For 8 films that contain yttrium, the electron affinity, band gap and ionisation energy were calculated with HSE06@PBE using GPAW, and the results are given in the following table. Prior to these calculations, LDA had been used to relax the crystal structures.

| crystal | crystal structure | film | electron affinity (eV) | band gap (eV) | ionisation energy (eV) |
|---|---|---|---|---|---|
| Y3C2Br(11-20) | P-3m1 | 7.2 Å | 1.846 | 1.095 | 2.9 |
| YBiTeO2(100) | I4mm | 7.8 Å | 2.341 | 1.955 | 4.3 |
| Y2Ga5In3N10(11-20) | – | 8 Å, Y at the surface | 2.116 | 2.300 | 4.4 |
| NaYAsBr(11-20) | R3m | 12.4 Å | 2.235 | 2.355 | 4.6 |
| LaYO3(010) | P2_1/m | 7.5 Å | 1.084 | 4.268 | 5.4 |
| YAgSe2(11-20) | P3m1 | 8.3 Å | 3.021 | 2.748 | 5.8 |
| YAlO3(11-20) | P3m1 | 9.9 Å | 1.513 | 4.388 | 5.9 |
| YClO(101) | P4/nmm | 9.9 Å | 1.701 | 5.866 | 7.6 |

The band gap and the ionisation energy generally rose together: a larger band gap mostly went with a higher ionisation energy. This tendency did not hold for LaYO3(010) and YAgSe2(11-20). Although LaYO3(010) had the larger band gap (4.268 eV against 2.748 eV), its ionisation energy of 5.4 eV was lower than the 5.8 eV of YAgSe2(11-20). No crystal in the table exceeded YClO(101) in ionisation energy (7.6 eV), and none fell below Y3C2Br(11-20) (2.9 eV). Averaged over the 4 crystals that contain oxygen, the ionisation energy was 5.8 eV, and over the remaining ones 4.4 eV.